**Crystals of three elements, mean nearest-neighbour distance, density and Young's modulus**

For 8 crystals of three elements I computed the mean nearest-neighbour distance, density and Young's modulus using PET-OMAD-S as implemented in UPET 0.3.1. The values are collected below. The column with mean atomic mass is taken from the formula, not from any calculation.

<table>
<tr><th>crystal</th><th>mean nearest-neighbour distance (Å)</th><th>mean atomic mass (u)</th><th>density (g/cm³)</th><th>Young's modulus (GPa)</th></tr>
<tr><td>Mg2AgRh (Heusler)</td><td>2.7410</td><td>65</td><td>6.8</td><td>59.02</td></tr>
<tr><td>ZrTiTa12 (R-3)</td><td>2.8207</td><td>165</td><td>15.4</td><td>69.01</td></tr>
<tr><td>Sc3PbS4 (Pm-3m)</td><td>2.6855</td><td>59</td><td>5.0</td><td>99.47</td></tr>
<tr><td>TaAl6W (C2/m)</td><td>2.6839</td><td>66</td><td>7.2</td><td>187.60</td></tr>
<tr><td>ZrTiN (Pmn2_1)</td><td>2.1351</td><td>51</td><td>6.1</td><td>293.96</td></tr>
<tr><td>ZrNb7N8 (C2/m)</td><td>2.1749</td><td>53</td><td>8.3</td><td>359.03</td></tr>
<tr><td>Nb3C2N (P6_322)</td><td>2.2105</td><td>53</td><td>8.2</td><td>388.07</td></tr>
<tr><td>TaVN2 (Pmm2)</td><td>2.1222</td><td>65</td><td>11.3</td><td>522.51</td></tr>
</table>

Of all entries, TaVN2 comes out with the highest Young's modulus (522.51 GPa), while Mg2AgRh has the lowest (59.02 GPa). As a rule, a larger mean nearest-neighbour distance goes with a lower Young's modulus in this table.

Compare Nb3C2N with ZrTiN: the first has the larger mean nearest-neighbour distance (2.2105 Å against 2.1351 Å) and still the higher Young's modulus (388.07 GPa against 293.96 GPa). A similar mean nearest-neighbour distance does not mean a similar Young's modulus here: ZrTiN has 2.1351 Å and 293.96 GPa, TaVN2 has 2.1222 Å and 522.51 GPa.